The table below lists the formation energy and band gap of 13 crystals that contain zirconium, as calculated with PBE in Quantum ESPRESSO. Note the difference in kind: the mean atomic mass comes from the formula, not from the calculations.

```
crystal       structure  formation energy (eV/atom)  mean atomic mass (u)  band gap (eV)
NaYZr2O6           Amm2                     -3.0969                 39.03          3.455
LaYZr2O7           Imma                     -3.4920                 47.48          3.438
ZrSi2GeN4O2          P1                     -1.4011                 30.80          3.218
CaZrAl2O6         I-42m                     -3.0086                 28.13          2.765
Zr3Sn2Pb5O15        R3m                     -2.0401                 71.48          2.660
ZrHf4Pb5O15        Cmm2                     -2.5381                 83.25          2.269
ZrSiO4             Cmmm                     -2.8103                 30.55          1.436
Zr2NbN3            C2/m                     -1.5117                 52.90          0.000
ZrTiSi2           P-6m2                     -0.6688                 48.82          0.000
ZrTi2N3          I4/mmm                     -1.6887                 38.16          0.000
Zr3Hf2Se10       I4/mmm                     -0.9999                 94.69          0.000
ZrHfCN           P4/mmm                     -1.3972                 73.93          0.000
Zr2CO              R-3m                     -1.8301                 52.61          0.000
```

By and large, the band gap falls as the formation energy rises in this table, so that a higher formation energy usually means a smaller band gap. Not every pair fits, however. For ZrSi2GeN4O2 and ZrSiO4 the formation energy is -1.4011 eV/atom and -2.8103 eV/atom, and the band gap is 3.218 eV and 1.436 eV, so the higher formation energy here goes with the larger band gap. ZrSi2GeN4O2 and ZrHfCN have nearly the same formation energy (-1.4011 eV/atom and -1.3972 eV/atom), but clearly different band gap (3.218 eV and 0.000 eV). Among the crystals listed, 8 contain oxygen. Their band gap averages 2.405 eV, compared with 0.000 eV for the others.